We run PBE calculations in CP2K 2026.2 on 9 crystals of space group C2 that contain antimony and collect their band gap, mean nearest-neighbour distance and density in the table below.

```
crystal	band gap (eV)	mean nearest-neighbour distance (Å)	density (g/cm³)
Li4NbSbO6	2.6	2.076	4.212
Al2B3Sb5	0.7	2.391	5.074
In4SbAsP2	0.0	2.652	4.993
InAu4Sb	0.0	2.903	12.997
BiSbS3	1.0	2.579	5.123
Li4TaSbO6	3.1	2.067	5.295
Al3Ga2InSb6	0.3	2.713	4.701
Au2SbAsO8	1.8	1.868	5.534
Al3GaIn2Sb6	0.3	2.731	4.747
```

When the mean nearest-neighbour distance goes up, the band gap mostly goes down. Not every pair follows it. Al3GaIn2Sb6 has a mean nearest-neighbour distance of 2.731 Å and In4SbAsP2 one of 2.652 Å, but the band gap of Al3GaIn2Sb6 is 0.3 eV, which is larger than the 0.0 eV of In4SbAsP2. We get a mean band gap of 2.5 eV for the 3 crystals that contain oxygen and 0.4 eV for all the others.